**Calculated mean nearest-neighbour distance and density for crystals that contain tin**

Listed below are the mean nearest-neighbour distance and density of 15 crystals that contain tin, as calculated with PET-OMAD-S in UPET. The column with the mean atomic mass needs no calculation, since the formula alone determines it.

```
crystal       structure  mean nearest-neighbour distance (Å)  density (g/cm³)  mean atomic mass (u)
Sn2Pb2TeSeS2     P4/mmm                                 3.01            6.961                   115
Cu2AuSn3           C2/m                                 2.63            9.581                   113
GeSn5              P3m1                                 2.74            5.637                   111
CsRbSnIBr5         Imm2                                 2.92            4.446                    96
GeSn               Pmna                                 2.56            5.613                    96
Na2AgSn        P6_3/mmc                                 3.00            4.435                    68
Si3Ge3Sn2            Cm                                 2.44            4.628                    67
Si2Ge2Sn            R3m                                 2.45            4.520                    64
Si2Sn             P-3m1                                 2.46            4.024                    58
SrSnO3           I4/mcm                                 2.16            6.397                    51
KLaTiSnO6         F-43m                                 2.12            5.823                    44
Ca4SnPbO8          P2/m                                 2.19            5.479                    44
GeSnO4             P2/c                                 1.91            6.718                    43
Al7Sn            P4/mmm                                 2.85            3.647                    38
Zn2SiSnO6            R3                                 1.87            6.099                    37
```

In most cases, the crystal with the higher mean atomic mass also has the larger mean nearest-neighbour distance. This does not hold for Si3Ge3Sn2 and Al7Sn. The mean atomic mass of Si3Ge3Sn2 is higher (67 u against 38 u), but its mean nearest-neighbour distance of 2.44 Å is smaller than the 2.85 Å of Al7Sn. The largest mean nearest-neighbour distance in the table belongs to Sn2Pb2TeSeS2, with 3.01 Å, and the smallest to Zn2SiSnO6, with 1.87 Å.